Calculated Poisson's ratio, transverse speed of sound and shear modulus of crystals of four elements

The table below lists the Poisson's ratio, transverse speed of sound and shear modulus of 9 crystals of four elements, all calculated with PBEsol in the unnamed code.

| crystal | structure | Poisson's ratio | transverse speed of sound (km/s) | shear modulus (GPa) |
|---|---|---|---|---|
| Hf2TaC2N | P-3m1 | 0.215 | 3.83 | 202.67 |
| Si6GeSn3C2 | P3 | 0.244 | 3.63 | 59.27 |
| HfGe2SnO8 | I-4 | 0.340 | 3.14 | 75.28 |
| TiRuWC | P-6m2 | 0.325 | 3.09 | 110.29 |
| Al3In2As2P3 | R3m | 0.283 | 3.05 | 36.61 |
| Sc2PdPtSb2 | P-4m2 | 0.298 | 2.55 | 54.85 |
| SnPb3Te2Se2 | R3m | 0.253 | 1.92 | 29.17 |
| MnGaInTe4 | I-4 | 0.277 | 1.66 | 15.48 |
| Sc3AgAs2Se2 | P-4m2 | 0.446 | 1.22 | 6.31 |

As a general trend, a crystal with a higher transverse speed of sound tends to have a higher shear modulus too. One case running against this is Si6GeSn3C2, whose transverse speed of sound (3.63 km/s) exceeds that of TiRuWC (3.09 km/s) while its shear modulus (59.27 GPa) is lower than that of TiRuWC (110.29 GPa).